14 crystals that contain sulfur listed. Their effective hole mass and band gap were calculated with LDA, run in GPAW with local orbitals. Relaxation was done separately, with r2SCAN+D3(BJ). Mean atomic mass here is a formula value, not an output of the runs.

| crystal | structure | hole mass (mₑ) | band gap (eV) | mean atomic mass (u) |
|---|---|---|---|---|
| ZrSn3S8 | P2/m | 0.49 | 0.33 | 58.7 |
| GaIn3Se2S2 | Pm | 0.17 | 0.44 | 79.5 |
| In2SeS | Pnma | 0.16 | 0.44 | 85.2 |
| Hf2SnS6 | C2/m | 0.86 | 0.51 | 74.2 |
| Zr2Sn2SeS7 | P3m1 | 0.56 | 0.66 | 60.3 |
| Hf2Sn2SeS7 | P3m1 | 0.53 | 0.66 | 74.8 |
| WMoSe2S2 | Pm | 0.80 | 0.84 | 83.6 |
| WMoTe2S2 | Cm | 1.38 | 0.84 | 99.9 |
| Ga2SeS | Cm | 0.33 | 0.93 | 62.6 |
| SnSeS | Pc | 0.50 | 1.26 | 76.6 |
| GeSn3Se4S4 | P1 | 0.55 | 1.35 | 72.7 |
| Al2SeS | Cm | 0.47 | 1.36 | 41.2 |
| GeSnSe2S2 | P1 | 0.53 | 1.40 | 68.9 |
| GeSeS | Pc | 0.51 | 1.40 | 61.2 |

For effective hole mass, WMoTe2S2 is at the top with 1.38 mₑ and In2SeS at the bottom with 0.16 mₑ. No clear link between mean atomic mass and effective hole mass in this table. A calculation like this does not prove a crystal can be made. Some entries here are paper crystals only.